A table of films with (11-20) faces that contain sulfur and their electron affinity and minimum direct gap

Below you will find 10 films with (11-20) faces that contain sulfur, each with its electron affinity and minimum direct gap. These numbers were calculated, not measured: the method is HSE06, and the program is VASP. A different method, PBE, was used earlier to relax the crystal structures.

| crystal | crystal structure | film | electron affinity (eV) | minimum direct gap (eV) |
|---|---|---|---|---|
| In2CS(11-20) | R3m | 7.7 Å | 4.134 | 1.3 |
| CdHgS2(11-20) | R3m | 6.3 Å | 4.182 | 2.2 |
| ZnAlInS4(11-20) | R3m | 9.9 Å | 4.095 | 2.3 |
| ZnHg2SeS2(11-20) | P3m1 | 4.2 Å | 3.880 | 2.4 |
| GaInS3(11-20) | R3c | 12.9 Å | 4.546 | 2.5 |
| Cd3SeS2(11-20) | P3m1 | 8.5 Å | 4.023 | 2.5 |
| Pb3SeS2(11-20) | P-3m1 | 4.3 Å | 2.908 | 2.5 |
| Cd2SeS(11-20) | P3m1 | 8.6 Å | 3.970 | 2.6 |
| MgPbSeS(11-20) | R3m | 8.1 Å | 3.037 | 2.8 |
| ZnBe3Te2S2(11-20) | R3m | 3.8 Å | 2.489 | 4.1 |

The largest minimum direct gap belongs to ZnBe3Te2S2(11-20) (4.1 eV), and the smallest to In2CS(11-20) (1.3 eV). There is a tendency here: a larger minimum direct gap usually goes along with a smaller electron affinity.

The trend is not followed by GaInS3(11-20) and ZnAlInS4(11-20). The minimum direct gap of GaInS3(11-20) is larger (2.5 eV, against 2.3 eV for ZnAlInS4(11-20)), while the electron affinity of GaInS3(11-20), at 4.546 eV, is larger than the 4.095 eV of ZnAlInS4(11-20). Averaged over the 3 crystals that contain indium, the minimum direct gap is 2.0 eV. Over all the others, it is 2.7 eV.